**Table of volume per atom and density for a set of crystals that contain barium**

For 7 crystals that contain barium, the volume per atom and density have been calculated with PBE, using the unnamed code. The results are collected in the table below. The mean atomic mass is given by the composition and is therefore independent of the calculations reported here.

| crystal | volume per atom (Å³) | density (g/cm³) | mean atomic mass (u) |
|---|---|---|---|
| Ba3TaH9 (P-3m1) | 16.1 | 4.79 | 46.31 |
| BaTl4S4 (P6mm) | 38.9 | 5.13 | 120.34 |
| BaZr2 (P6_3/mmc) | 29.4 | 6.01 | 106.59 |
| Ba2Au (I4/mmm) | 41.6 | 6.28 | 157.21 |
| BaPtPbSe3 (I-4m2) | 32.7 | 6.58 | 129.42 |
| BaRu (wurtzite) | 29.5 | 6.71 | 119.20 |
| BaIr3 (Cu3Au type) | 18.8 | 15.76 | 178.50 |

- Among all entries, the density is highest for BaIr3, with 15.76 g/cm³, and lowest for Ba3TaH9, with 4.79 g/cm³.
- Where the mean atomic mass is higher, the density is usually higher too.
- The comparison of Ba2Au with BaRu runs against this tendency. Although the mean atomic mass of Ba2Au is higher, at 157.21 u compared with 119.20 u, its density of 6.28 g/cm³ is lower than the 6.71 g/cm³ of BaRu.
- Although the atoms of Ba2Au are heavier, it is the less dense of the two because they take up more room, with a volume per atom of 41.6 Å³ against 29.5 Å³ for BaRu.